Calculated density of states near the Fermi level and work function of films with (010) faces

The table below lists the density of states near the Fermi level and work function of 14 films with (010) faces, calculated with PW91 in SIESTA. All structures were first relaxed with PBE and then used as they were.

| crystal | crystal structure | film | DOS within 0.2 eV of the Fermi level (states/eV per atom) | work function (eV) |
|---|---|---|---|---|
| BeAl2Ni3(010) | Cmmm | 12.0 Å | 0.50 | 4.51 |
| VNiPt(010) | Imm2 | 5.5 Å | 1.70 | 4.24 |
| Ti2CrN3(010) | Immm | 8.4 Å | 0.32 | 3.31 |
| PdBi2(010) | C2/m | 6.5 Å | 0.52 | 4.09 |
| RhIrO4(010) | Cmmm | 6.4 Å | 0.67 | 6.32 |
| TiNiSi(010) | Pnma | 7.3 Å | 1.03 | 4.17 |
| Al3Co2Ag2(010) | Cm | 4.3 Å | 1.55 | 3.88 |
| ZrHfSi2(010) | P2_1/m | 7.6 Å | 0.47 | 3.32 |
| WSiGe(010) | Cmcm | 4.0 Å | 0.40 | 4.33 |
| W3Si4Ge2(010) | C2/m | 4.6 Å | 0.75 | 4.52 |
| CuAuSn2(010) | Imm2 | 16.0 Å | 0.45 | 4.26 |
| Ni2SiGe(010) | P2_1/m | 5.1 Å | 0.54 | 4.33 |
| BaAu2PbO4(010) | C2/m | 5.7 Å | 0.61 | 4.39 |
| TiSi(010) | Pnma | 5.5 Å | 0.60 | 3.93 |

Sorting by the work function does not put the density of states near the Fermi level in any recognisable order here. The largest work function belongs to RhIrO4(010), at 6.32 eV. The smallest belongs to Ti2CrN3(010), at 3.31 eV. The work function barely separates VNiPt(010) and CuAuSn2(010), at 4.24 eV and 4.26 eV. The density of states near the Fermi level does: 1.70 states/eV per atom against 0.45 states/eV per atom.